**Results for crystals that contain antimony: maximum zone-centre phonon frequency without LO shift, Debye temperature, elastic constant C44 and Young's modulus**

This brief records the maximum zone-centre phonon frequency without LO shift, Debye temperature, elastic constant C44 and Young's modulus calculated for 10 crystals that contain antimony. All values came from MACE-MPA-0 calculations run in MACE.

```
crystal	structure	max. phonon at Γ, no LO shift (cm⁻¹)	elastic Debye temperature (K)	C44 (GPa)	Young's modulus (GPa)
Cu3SbS4	P-43m	277.6	248.11	25	50
ZnAlSbSe	R3m	319.3	246.25	20	58
Al4GaSb5	R3m	284.2	257.66	22	65
Sb7As	R3m	172.7	159.92	13	37
SbBrO2	P4/mmm	739.1	384.49	20	119
AlGa2Sb3	I-4m2	289.1	243.73	35	66
KSb2	cubic Laves	109.5	166.84	13	33
B7Sb3P4	R3m	575.3	488.50	57	155
AuSbTe2	R3m	136.7	133.11	11	32
Ga5SbAs4	R3m	244.6	266.94	25	73
```

Where the Young's modulus was higher, the maximum zone-centre phonon frequency without LO shift was usually higher too. Ga5SbAs4 and ZnAlSbSe went against this tendency. Ga5SbAs4 had the higher Young's modulus (73 GPa against 58 GPa), yet its maximum zone-centre phonon frequency without LO shift (244.6 cm⁻¹) was lower than that of ZnAlSbSe (319.3 cm⁻¹).